We calculate the minimum direct gaps of 9 crystals that contain oxygen with rev-vdW-DF2, using Quantum ESPRESSO 7.5, and collect the results in the table below. The structures come from an earlier relaxation with PBEsol, not with the method used here. Note the difference in origin: the calculations give the other values, while the formula gives the mean atomic mass.

| crystal | mean atomic mass (u) | minimum direct gap (eV) |
|---|---|---|
| KBrO3 (P2_1/m) | 33 | 4.26 |
| KIO3 (P2_1/m) | 43 | 3.02 |
| MgO (wurtzite) | 20 | 3.52 |
| BaTiO3 (cubic perovskite) | 47 | 1.98 |
| ZrSiO4 (Cmmm) | 31 | 1.48 |
| BaSrTi2O6 (P4mm) | 42 | 2.25 |
| MgZnO2 (R-3m) | 30 | 2.29 |
| Ba3ZrHf2O9 (P4/mmm) | 67 | 3.57 |
| BaTiO3 (Amm2) | 47 | 2.48 |

This set of crystals shows no clear link between mean atomic mass and minimum direct gap. The minimum direct gap is largest for KBrO3, at 4.26 eV, and smallest for ZrSiO4, at 1.48 eV. The mean minimum direct gap is 2.24 eV for the 3 crystals that contain titanium and 3.02 eV for the rest.